Crystals of space group Pmm2 that contain nitrogen, lattice parameter a and lattice parameter b

Calculated values of the lattice parameter a and lattice parameter b follow for 9 crystals of space group Pmm2 that contain nitrogen. The method is MS2, and the program is VASP 6.6.1.

\begin{tabular}{lrr}
\hline
crystal & a (Å) & b (Å) \\
\hline
Al3InP3N & 3.765 & 3.7687 \\
Al2In2PN3 & 3.416 & 3.5406 \\
GaInSbN & 3.264 & 4.2462 \\
Hf2SN & 3.098 & 3.2134 \\
Al2B2PN3 & 2.819 & 2.9770 \\
Al2Ga2PN3 & 3.313 & 3.3294 \\
Hf2TeN & 3.220 & 3.3531 \\
Hf2SeN & 3.150 & 3.2663 \\
AlGaSbN & 3.226 & 4.0504 \\
\hline
\end{tabular}

In the table, GaInSbN has the largest lattice parameter b, at 4.2462 Å, and Al2B2PN3 has the smallest lattice parameter b, at 2.9770 Å. A larger lattice parameter a generally goes with a larger lattice parameter b. An exception: Al3InP3N, with a larger lattice parameter a than GaInSbN (3.765 Å against 3.264 Å), has a lattice parameter b of 3.7687 Å, which is smaller than the 4.2462 Å of GaInSbN. The same deviation also occurs for Al2In2PN3 and AlGaSbN. With 3.416 Å, Al2In2PN3 has the larger lattice parameter a of the two (AlGaSbN: 3.226 Å), yet its lattice parameter b of 3.5406 Å is smaller than the 4.0504 Å of AlGaSbN. For the 3 crystals that contain gallium, the lattice parameter b averages 3.8753 Å, compared with 3.3532 Å for all others. Whether every crystal listed here can be made is not determined by these calculations, and some are known only as calculated structures.